So what's in the table: 13 crystals of space group R-3m, with maximum zone-centre phonon frequency without LO shift, band gap and minimum optical phonon frequency for each, worked out using r2SCAN in the unnamed code.

```
crystal   max. phonon at Γ, no LO shift (cm⁻¹)  band gap (eV)  min. optical phonon at Γ (cm⁻¹)
CdCN2                                  2041.77           2.78                           194.35
CoPtO2                                  731.55           0.00                           164.01
Y2C                                     401.25           0.00                           129.19
Ta2Al3Co                                557.39           0.00                           113.37
CuPt                                    237.86           0.00                           111.82
Ba3P2O8                                1044.70           5.94                            66.86
K4CdP2                                  344.69           1.17                            52.24
Cs2Sn2O3                                665.22           1.30                            32.23
Cs2Pb2O3                                624.26           1.64                            17.19
SnPb6S7                                 237.11           0.48                           -34.01
Cs2Ge2O3                                642.17           1.45                           -46.64
ThGa2C                                  974.09           0.00                          -254.52
ThP2C                                  1131.89           0.00                          -305.26
```

Between minimum optical phonon frequency and maximum zone-centre phonon frequency without LO shift there's no clear relation in this table. Of all the crystals listed, CdCN2 comes out with the highest minimum optical phonon frequency, 194.35 cm⁻¹, while ThP2C has the lowest, -305.26 cm⁻¹. So the negative numbers in the table aren't real negative frequencies. They mark imaginary ones, which means this form of the structure isn't stable.